Listed are 10 films with (100) faces together with their surface energy and electron affinity. The values were calculated in the unnamed code with PBE.

| crystal | crystal structure | film | surface energy (J/m²) | electron affinity (eV) |
|---|---|---|---|---|
| ZrO2(100) | P4_2/nmc | 21.7 Å | 0.88 | 2.3 |
| HfO2(100) | P4_2/nmc | 10.8 Å | 0.92 | 2.0 |
| ScPO4(100) | I-4 | 14.3 Å | 0.84 | 4.1 |
| Mg4Zn3O7(100) | C2/m | 9.5 Å | 1.13 | 2.9 |
| In2O3(100) | C2/m | 6.4 Å | 0.49 | 5.4 |
| BaZrO3(100) | I4/mcm | 9.0 Å | 1.08 | 2.2 |
| Ga3As2P(100) | I-4m2 | 4.0 Å | 0.47 | 3.7 |
| AuPS4(100) | I-4 | 13.1 Å | -0.27 | 5.2 |
| Y2ScInN4(100) | I4/mmm | 11.9 Å | 0.86 | 3.1 |
| Li2GeO3(100) | Cmc2_1 | 4.8 Å | 0.55 | 2.5 |

The surface energy and the electron affinity tend to move in opposite directions: where the surface energy is higher, the electron affinity is mostly smaller. An exception is Mg4Zn3O7(100) compared with ZrO2(100): its surface energy is higher, 1.13 J/m² against 0.88 J/m², yet its electron affinity, 2.9 eV, is larger than the 2.3 eV of ZrO2(100).